Calculated volume per atom, density and band gap of crystals that contain oxygen

Values of volume per atom, density and band gap were computed with AM05 in VASP 6.6.1 for 9 crystals that contain oxygen. They are listed below. The mean atomic mass depends only on the formula and is therefore not a calculated result. It is known that AM05 usually gives band gaps below the measured ones.

| crystal | structure | mean atomic mass (u) | volume per atom (Å³) | density (g/cm³) | band gap (eV) |
|---|---|---|---|---|---|
| BeO | zinc blende | 13 | 6.903 | 3.01 | 6.705 |
| NbWO4 | P-42_1m | 57 | 11.529 | 8.18 | 0.000 |
| CdSnO3 | Pnma | 56 | 12.229 | 7.58 | 0.880 |
| Mg2ZrTiO6 | P4/mmm | 28 | 12.295 | 3.83 | 1.161 |
| ZrTiPb2O6 | I4mm | 65 | 13.450 | 8.02 | 2.181 |
| La2CuO4 | I4/mmm | 58 | 14.068 | 6.84 | 0.000 |
| BaZr2SnO6 | Pmm2 | 53 | 14.588 | 6.08 | 2.743 |
| LaTaO4 | I-4m2 | 64 | 16.041 | 6.62 | 2.304 |
| SrLa2TiO6 | R32 | 51 | 17.163 | 4.93 | 2.312 |

For most crystals in the table, a higher density corresponds to a smaller band gap. ZrTiPb2O6 has a higher density than La2CuO4 (8.02 g/cm³ against 6.84 g/cm³), but its band gap is larger (2.181 eV against 0.000 eV). BaZr2SnO6 and Mg2ZrTiO6 also deviate from the trend: BaZr2SnO6 has the higher density (6.08 g/cm³ against 3.83 g/cm³), but its band gap is larger (2.743 eV against 1.161 eV).